Listed are 6 crystals that contain cadmium with their formation energy, maximum atomic spin moment and band gap on the k-point mesh, as calculated in VASP with PBE+U. Gaps under 0.1 eV are given as zero. The mean atomic mass came from the formula, not from the calculations.

| crystal | structure | mean atomic mass (u) | formation energy (eV/atom) | max. spin moment of an atom (μB) | gap on the k-point mesh (eV) |
|---|---|---|---|---|---|
| Eu3Cd8Pd4 | Fm-3m | 118.72 | -0.420 | 6.8 | 0.00 |
| Ca3CrCdO6 | R-3c | 34.60 | -2.621 | 2.0 | 1.20 |
| MnCdAgF6 | C2/c | 43.25 | -2.310 | 3.9 | 0.69 |
| V2CdP4O14 | P-1 | 26.77 | -2.613 | 1.9 | 2.02 |
| Cr3CdO7 | R-3 | 34.58 | -1.873 | 2.2 | 0.64 |
| Gd6Zn15Cd8 | Fm-3m | 97.36 | -0.200 | 7.0 | 0.00 |

A tendency showed between band gap on the k-point mesh and formation energy: as one rose, the other mostly fell. V2CdP4O14 and Ca3CrCdO6 did not fit the tendency. V2CdP4O14 had the larger band gap on the k-point mesh, 2.02 eV against 1.20 eV, and still the higher formation energy, -2.613 eV/atom against -2.621 eV/atom. The 3 crystals that contain oxygen had a mean band gap on the k-point mesh of 1.29 eV, the others one of 0.23 eV.